This table gives calculated values of the Fermi velocity and density of states near the Fermi level for 15 crystals that contain oxygen. All calculations were carried out with PBEsol in FLEUR. Each crystal structure was first relaxed with PBE, and the calculations were then performed on the relaxed structures.

```json
[
  {"crystal": "MgCuO2 (R-3m)", "mean Fermi velocity (×10⁵ m/s)": 1.3, "DOS within 0.2 eV of the Fermi level (states/eV per atom)": 1.386},
  {"crystal": "Cu2SO (R-3m)", "mean Fermi velocity (×10⁵ m/s)": 4.8, "DOS within 0.2 eV of the Fermi level (states/eV per atom)": 0.524},
  {"crystal": "BeNiO2 (P3m1)", "mean Fermi velocity (×10⁵ m/s)": 1.2, "DOS within 0.2 eV of the Fermi level (states/eV per atom)": 0.225},
  {"crystal": "LiInO (P4/mmm)", "mean Fermi velocity (×10⁵ m/s)": 7.5, "DOS within 0.2 eV of the Fermi level (states/eV per atom)": 0.160},
  {"crystal": "CdHgO2 (P4/mmm)", "mean Fermi velocity (×10⁵ m/s)": 3.6, "DOS within 0.2 eV of the Fermi level (states/eV per atom)": 0.172},
  {"crystal": "Cd2TeO (P3m1)", "mean Fermi velocity (×10⁵ m/s)": 3.7, "DOS within 0.2 eV of the Fermi level (states/eV per atom)": 0.253},
  {"crystal": "MgPtO2 (R-3m)", "mean Fermi velocity (×10⁵ m/s)": 1.7, "DOS within 0.2 eV of the Fermi level (states/eV per atom)": 1.230},
  {"crystal": "MgCoO2 (R-3m)", "mean Fermi velocity (×10⁵ m/s)": 1.3, "DOS within 0.2 eV of the Fermi level (states/eV per atom)": 0.693},
  {"crystal": "CoNiO2 (R-3m)", "mean Fermi velocity (×10⁵ m/s)": 1.3, "DOS within 0.2 eV of the Fermi level (states/eV per atom)": 0.676},
  {"crystal": "In2CO (P3m1)", "mean Fermi velocity (×10⁵ m/s)": 4.0, "DOS within 0.2 eV of the Fermi level (states/eV per atom)": 0.198},
  {"crystal": "CaNiSO (Pmmm)", "mean Fermi velocity (×10⁵ m/s)": 3.6, "DOS within 0.2 eV of the Fermi level (states/eV per atom)": 0.559},
  {"crystal": "SmO (rock salt)", "mean Fermi velocity (×10⁵ m/s)": 0.6, "DOS within 0.2 eV of the Fermi level (states/eV per atom)": 3.677},
  {"crystal": "FePbO2 (P4/mmm)", "mean Fermi velocity (×10⁵ m/s)": 3.2, "DOS within 0.2 eV of the Fermi level (states/eV per atom)": 0.542},
  {"crystal": "CdCuO2 (P4/mmm)", "mean Fermi velocity (×10⁵ m/s)": 3.5, "DOS within 0.2 eV of the Fermi level (states/eV per atom)": 0.593},
  {"crystal": "Nb2CO (P3m1)", "mean Fermi velocity (×10⁵ m/s)": 2.8, "DOS within 0.2 eV of the Fermi level (states/eV per atom)": 0.291}
]
```

The highest density of states near the Fermi level here is that of SmO, 3.677 states/eV per atom, and the lowest is found for LiInO, 0.160 states/eV per atom. There is a general tendency for the density of states near the Fermi level to fall as the Fermi velocity rises: a higher Fermi velocity mostly goes with a lower density of states near the Fermi level. The trend does not hold everywhere. Compare CdCuO2 and BeNiO2, with a Fermi velocity of 3.5 ×10⁵ m/s and 1.2 ×10⁵ m/s respectively. Although CdCuO2 has the higher Fermi velocity, its density of states near the Fermi level of 0.593 states/eV per atom is higher than the 0.225 states/eV per atom found for BeNiO2.